# Fermi velocity, mean nearest-neighbour distance and density of states near the Fermi level of crystals of space group P4/mmm that contain selenium

In this exercise we look at 14 crystals of space group P4/mmm that contain selenium. Their Fermi velocity, mean nearest-neighbour distance and density of states near the Fermi level were calculated with PBEsol, using GPAW 26.7.0, and are listed in the table.

\begin{tabular}{lrrr}
\hline
crystal & mean Fermi velocity (×10⁵ m/s) & mean nearest-neighbour distance (Å) & DOS within 0.2 eV of the Fermi level (states/eV per atom) \\
\hline
Hg2SeS & 5.9 & 2.786 & 0.446 \\
AgSe3 & 10.9 & 2.593 & 0.427 \\
Cd2TeSe & 4.8 & 2.902 & 0.370 \\
HgCdSe2 & 6.0 & 2.819 & 0.331 \\
InPbSe2 & 6.0 & 2.982 & 0.320 \\
CaCuSe2 & 6.7 & 2.571 & 0.316 \\
ZnHgSeS & 6.6 & 2.682 & 0.290 \\
HgPbTeSe & 6.7 & 2.950 & 0.267 \\
AlSnAsSe & 9.3 & 2.788 & 0.260 \\
MgHgTeSe & 7.6 & 2.877 & 0.259 \\
ZnSnSeS & 8.3 & 2.733 & 0.229 \\
AlPbAsSe & 10.1 & 2.832 & 0.228 \\
ZnPbSeS & 7.3 & 2.789 & 0.217 \\
Cd2SeS & 3.4 & 2.754 & 0.191 \\
\hline
\end{tabular}

The mean nearest-neighbour distance and the Fermi velocity show no clear relation in this table. Looking at the mean nearest-neighbour distance column, the largest value belongs to InPbSe2 (2.982 Å) and the smallest to CaCuSe2 (2.571 Å).